The table lists the density and elastic constant C11 of 10 crystals of two elements, calculated with PBE in Quantum ESPRESSO.

```
crystal     structure  density (g/cm³)  C11 (GPa)
SnAs        rock salt            6.587        142
SiO2         I4_1/amd            3.762        451
CaS         rock salt            2.574        124
AuPt             R-3m           19.522        293
In2Au    antifluorite            9.485         75
CuO         rock salt            6.919        202
MgB2           P6/mmm            2.647        425
MgRh        CsCl type            6.955        171
BeSe         wurtzite            4.206        151
GaP              R-3m            3.983        140
```

The density ranges from 2.574 g/cm³ for CaS to 19.522 g/cm³ for AuPt. No consistent trend links the elastic constant C11 to the density across these crystals.